Calculated maximum shift of a host atom and defect formation energy of point defects in crystals that contain indium

This table covers 8 point defects in crystals that contain indium. For each one it gives the maximum shift of a host atom and defect formation energy. We calculated these with PET-OMat-S, using UPET 0.3.1.

```
crystal	crystal structure	defect	max. shift of a host atom (Å)	defect formation energy (eV)
Al4GaInN6	P3m1	Al vacancy (site 3 of 4), cell of 35 atoms	0.3	8.72
ScInO3	R32	Cu interstitial, cell of 41 atoms	0.3	3.19
Al4In2P5N	Cm	P-on-Al antisite (site 3 of 4), cell of 24 atoms	0.1	2.32
In2AsP	P-4m2	In-on-P antisite, cell of 32 atoms	0.2	2.03
AlInS3	P6_3/mmc	In interstitial, cell of 31 atoms	1.3	1.65
YScInN3	P3m1	Y-on-Sc antisite, cell of 24 atoms	0.1	0.30
InAgAu3	P3m1	In-on-Au antisite (next to 3 Ag, 6 Au and 2 In), cell of 30 atoms	0.4	-0.05
ZnIn2S4	–	In-on-Zn antisite, sheet, cell of 28 atoms	0.3	-0.45
```

Looking at the defect formation energy and the maximum shift of a host atom together, we find no clear relation between them. In the table, the defect formation energy ranges from -0.45 eV for the In-on-Zn antisite in ZnIn2S4 to 8.72 eV for the Al vacancy in Al4GaInN6. So the Al vacancy in Al4GaInN6 has the highest defect formation energy and the In-on-Zn antisite in ZnIn2S4 the lowest defect formation energy. Of the crystals in the table, 3 contain aluminium. On average, their defect formation energy is 4.23 eV. For the remaining ones it is 1.00 eV. The defect energies are for neutral defects. Atoms are exchanged with the pure elements.